Fermi velocity and density of crystals that contain carbon

The calculations used MS2 in VASP and cover 7 crystals that contain carbon. For each, the table gives the Fermi velocity and density.

| crystal | structure | mean Fermi velocity (×10⁵ m/s) | density (g/cm³) |
|---|---|---|---|
| TiNbSiC | R3m | 4.36 | 5.57 |
| NbC | zinc blende | 5.79 | 6.23 |
| ZrHfCN | P4/mmm | 8.90 | 10.12 |
| Zr2CN | R-3m | 8.41 | 6.94 |
| MoC | WC type | 5.63 | 8.70 |
| HfWCN | P4/mmm | 6.39 | 14.68 |
| ThC | rock salt | 4.33 | 10.82 |

The data give no clear sign that the density depends on the Fermi velocity. For the 3 crystals that contain nitrogen, the mean density is 10.58 g/cm³. The remaining crystals average 7.83 g/cm³. With Fermi velocity values of 4.36 ×10⁵ m/s and 4.33 ×10⁵ m/s, TiNbSiC and ThC are close in Fermi velocity. Their density values, 5.57 g/cm³ and 10.82 g/cm³, are clearly apart.